The following table gives calculated change in volume per atom and distance to the site's neighbours for 7 point defects in crystals that contain potassium. The calculations used MACE-MPA-0 as implemented in MACE 0.3.16.

| crystal | crystal structure | defect | change in volume (%) | mean distance to neighbours (Å) |
|---|---|---|---|---|
| KLiTa2O6 | R3 | Nb-doped, cell of 40 atoms | −0.473 | 2.0255 |
| KNaMg2As2 | Pmm2 | S-doped, −1.5% biaxial strain in the (100) plane, cell of 24 atoms | −0.340 | 2.6274 |
| KSrNbPO6 | F-43m | Sc-doped, cell of 40 atoms | −0.099 | 2.1450 |
| KSbO3 | R-3 | Sn-doped, cell of 40 atoms | 0.296 | 2.1121 |
| KAlSiO4 | P31c | 25% Ba | 0.754 | 2.9802 |
| KFeS2 | C2/c | Se-doped, cell of 32 atoms | 0.848 | 2.2993 |
| K2Te | antifluorite | I-doped, cell of 24 atoms | 0.969 | 3.7691 |

Crystals with a larger distance to the site's neighbours generally have a larger change in volume per atom as well. S-doped KNaMg2As2 has a larger distance to the site's neighbours than Sn-doped KSbO3 (2.6274 Å against 2.1121 Å), yet its change in volume per atom is smaller, at −0.340 % against 0.296 %. I-doped K2Te shows the largest distance to the site's neighbours in the table (3.7691 Å), while Nb-doped KLiTa2O6 shows the smallest distance to the site's neighbours (2.0255 Å).